## Crystals of space group Pc: calculated transverse speed of sound, longitudinal speed of sound and shear modulus

For 19 crystals of space group Pc, the transverse speed of sound, longitudinal speed of sound and shear modulus were calculated with PET-MAD-S 1.6 using UPET 0.3.1, and the results are collected in the table.

| crystal | transverse speed of sound (km/s) | longitudinal speed of sound (km/s) | shear modulus (GPa) |
|---|---|---|---|
| Cu3AsSe4 | 1.6 | 3.3 | 13.74 |
| ZnCd2HgTe2Se2 | 1.6 | 3.3 | 16.50 |
| CdCu2SnSe2S2 | 2.0 | 4.2 | 21.76 |
| AlGaCu2Te4 | 2.0 | 3.9 | 23.25 |
| HgPdP4 | 2.1 | 4.2 | 27.80 |
| HfWSe4 | 2.1 | 4.1 | 36.24 |
| HfTiSe4 | 2.3 | 4.4 | 36.24 |
| ZrWS4 | 2.5 | 5.2 | 37.72 |
| HfWS4 | 2.5 | 4.9 | 43.20 |
| AlGaAsN | 3.2 | 5.7 | 43.97 |
| ZnPdP4 | 3.3 | 5.9 | 52.54 |
| AlGaPN | 4.1 | 7.2 | 64.16 |
| ZrWO4 | 3.1 | 6.1 | 81.66 |
| Nb2AsN | 3.4 | 5.8 | 83.77 |
| Zn2GeSnN4 | 3.6 | 6.6 | 83.91 |
| HfWO4 | 2.9 | 5.7 | 90.78 |
| TaNbAs2 | 3.0 | 5.3 | 91.67 |
| HfNbO4 | 3.4 | 6.5 | 94.87 |
| TaNbP2 | 3.4 | 5.9 | 99.36 |

Across the table, the transverse speed of sound was generally higher for crystals whose shear modulus was higher. Against this tendency, TaNbAs2 had a higher shear modulus than AlGaPN (91.67 GPa against 64.16 GPa) but a transverse speed of sound that was lower (3.0 km/s against 4.1 km/s).